**Fermi velocity and density of states near the Fermi level across crystals of four elements**

We run AM05 calculations in SIESTA 5.4.2 on 13 crystals of four elements and collect their Fermi velocity and density of states near the Fermi level in the table below. The structures we start from come out of an earlier relaxation with PBEsol, not with the method used here. We don't compute the mean atomic mass. It follows directly from the chemical formula.

| crystal | structure | mean Fermi velocity (×10⁵ m/s) | DOS within 0.2 eV of the Fermi level (states/eV per atom) | mean atomic mass (u) |
|---|---|---|---|---|
| VAlFeCo | F-43m | 1.64 | 0.878 | 48.2 |
| AlNiCuMo | Pmmm | 2.56 | 1.045 | 61.3 |
| TiCuRuW | P4mm | 3.30 | 0.691 | 99.1 |
| CuPtSeO | R3m | 4.00 | 0.620 | 88.4 |
| AlInBiP | R3m | 4.12 | 0.225 | 95.4 |
| MnGaNiRh | Pmmm | 4.21 | 0.414 | 71.6 |
| MnInNiRh | Pmmm | 4.36 | 0.408 | 82.8 |
| AlGaAsN | Pmm2 | 4.50 | 0.160 | 46.4 |
| NaMoSO | R3m | 4.51 | 0.396 | 41.7 |
| GaInAsN | Pmm2 | 5.26 | 0.231 | 68.4 |
| MnCoRhGe | F-43m | 5.40 | 0.308 | 72.4 |
| GaSbAsN | Pmm2 | 5.89 | 0.234 | 70.1 |
| ZnInNiBi | P3m1 | 8.04 | 0.397 | 112.0 |

Density of states near the Fermi level and Fermi velocity tend to pull in opposite directions here: a higher density of states near the Fermi level usually comes with a lower Fermi velocity. One exception shows up with ZnInNiBi and AlInBiP: ZnInNiBi has the higher density of states near the Fermi level (0.397 states/eV per atom against 0.225 states/eV per atom), and still its Fermi velocity is higher, 8.04 ×10⁵ m/s against 4.12 ×10⁵ m/s.